Density, band gap and volume per atom of crystals that contain lithium

The table below lists the density, band gap and volume per atom of 18 crystals that contain lithium, as calculated with PBE in VASP 6.6.1.

| crystal | density (g/cm³) | band gap (eV) | volume per atom (Å³) |
|---|---|---|---|
| Li6MoO6 (R-3) | 3.00 | 2.546 | 9.94 |
| Li2AlAuN2 (Pmn2_1) | 6.10 | 0.000 | 12.06 |
| LiScIr4O8 (F-43m) | 9.25 | 1.284 | 12.16 |
| LiTi4TlO8 (F-43m) | 5.09 | 0.000 | 12.36 |
| Li4Hf2WMoO12 (C2) | 5.65 | 2.790 | 12.59 |
| LiLaHfTiO6 (F-43m) | 6.12 | 2.410 | 12.71 |
| CaLiF3 (Cmcm) | 2.61 | 6.654 | 13.24 |
| LiZr2AlO6 (P4/mmm) | 3.85 | 0.000 | 13.47 |
| CsLiNb2O6 (R3m) | 4.91 | 2.974 | 14.27 |
| Li3Al2Pd3 (Pmm2) | 5.70 | 0.000 | 14.36 |
| LiZn5 (P-62m) | 6.33 | 0.000 | 14.60 |
| Li2PH2Cl (Pm) | 1.53 | 0.000 | 14.89 |
| Li2BiSbO6 (Amm2) | 4.67 | 0.542 | 15.66 |
| Li2ScNbS4 (P2/m) | 3.42 | 0.000 | 16.98 |
| LiNd2AgP4 (P-4m2) | 5.76 | 0.000 | 18.99 |
| NaLi2AgSe2 (P-4m2) | 3.89 | 1.234 | 21.54 |
| Li2NdIn (Heusler) | 5.11 | 0.000 | 22.16 |
| Cs2LiSbI5Br (Pm) | 4.02 | 0.000 | 45.80 |

Within this set, the density does not follow the volume per atom in any recognizable way. Density may be written as mean atomic mass divided by volume per atom, where a mass in u and a volume in Å³ give g/cm³ after multiplication by 1.6605. Although the volume per atom of LiScIr4O8 (12.16 Å³) is close to that of LiTi4TlO8 (12.36 Å³), the two differ markedly in density, with 9.25 g/cm³ and 5.09 g/cm³. Of all the entries, LiScIr4O8 shows the highest density (9.25 g/cm³) and Li2PH2Cl the lowest (1.53 g/cm³). With PBE, volumes typically come out slightly larger than measured, which makes the densities slightly too low.